The table below gives calculated minimum direct gaps for 13 crystals that contain magnesium, obtained with WC as implemented in ABINIT. Geometry relaxation was done separately with PBEsol, and the resulting structures were used as they stood. The column giving mean atomic mass is obtained from each formula and is not an outcome of the calculations.

```
crystal,structure,mean atomic mass (u),minimum direct gap (eV)
MgHgS2,R-3m,72.25,2.01
Mg3AsH3,Pm-3m,21.55,2.20
Mg3SbH3,Pm-3m,28.24,1.61
MgAl2C2,P-3m1,20.46,2.91
MgSiAs2,I-42d,50.56,1.07
Mg2Cd2Te3Se,Fmm2,91.90,1.32
Mg4TeS3,P3m1,40.12,1.19
MgCdS2,R-3m,50.21,1.58
MgZnSnO4,Imma,38.91,1.51
MgAl2O4,spinel,20.32,5.21
MgHg2S3,P3m1,86.94,0.19
MgZn3O4,Cm,35.56,1.30
Mg3PH3,Pm-3m,15.27,2.51
```

At 5.21 eV, the minimum direct gap of MgAl2O4 is the largest in the table, whereas that of MgHg2S3, at 0.19 eV, is the smallest. There is a broad tendency for a larger minimum direct gap to go with a lower mean atomic mass. MgHgS2 and MgZn3O4 go against this tendency. The minimum direct gap of MgHgS2 is larger (2.01 eV compared with 1.30 eV), but its mean atomic mass, at 72.25 u, is higher than the 35.56 u of MgZn3O4. The entries Mg3PH3 2.51 eV, Mg3AsH3 2.20 eV, Mg3SbH3 1.61 eV differ in a single element, taken from successive rows of one group. Going down the group, the minimum direct gap decreases each time. Mg2Cd2Te3Se and MgZn3O4 have nearly the same minimum direct gap (1.32 eV and 1.30 eV) but clearly different values of mean atomic mass (91.90 u and 35.56 u).